### Computed density of states near the Fermi level, Poisson's ratio, density and elastic constant C44 across crystals that contain lead

For 8 crystals that contain lead, the density of states near the Fermi level, Poisson's ratio, density and elastic constant C44 were calculated with LDA using SIESTA. The results are given below.

| crystal | structure | DOS within 0.2 eV of the Fermi level (states/eV per atom) | Poisson's ratio | density (g/cm³) | C44 (GPa) |
|---|---|---|---|---|---|
| Li2CuPb | F-43m | 0.25 | 0.2652 | 7.59 | 54.9 |
| NaLi2Pb | Heusler | 0.40 | 0.2253 | 5.08 | 28.6 |
| Ti3Pb2S2 | R-3m | 0.77 | 0.2878 | 7.45 | 28.6 |
| NbPbO3 | cubic perovskite | 0.39 | 0.4029 | 8.91 | 16.4 |
| Ge3Pb | P-4m2 | 0.11 | 0.2755 | 6.59 | 37.2 |
| Li2CdPb | Heusler | 0.30 | 0.2676 | 7.63 | 43.0 |
| GeSnPb2 | P-4m2 | 0.19 | 0.3198 | 7.32 | 22.1 |
| Li2MgPb | Heusler | 0.23 | 0.2413 | 5.51 | 45.5 |

The Poisson's ratio ranges from 0.2253 for NaLi2Pb to 0.4029 for NbPbO3. Where the Poisson's ratio is higher, the elastic constant C44 is usually lower. The tendency does not hold for Li2CdPb and NaLi2Pb. The Poisson's ratio of Li2CdPb is higher, 0.2676 against 0.2253, but its elastic constant C44, 43.0 GPa, is higher than that of NaLi2Pb, 28.6 GPa. For the 4 crystals that contain lithium, the mean Poisson's ratio is 0.2498. For the remaining crystals it is 0.3215. LDA tends to underestimate volumes slightly. The densities are accordingly expected to be slightly too high.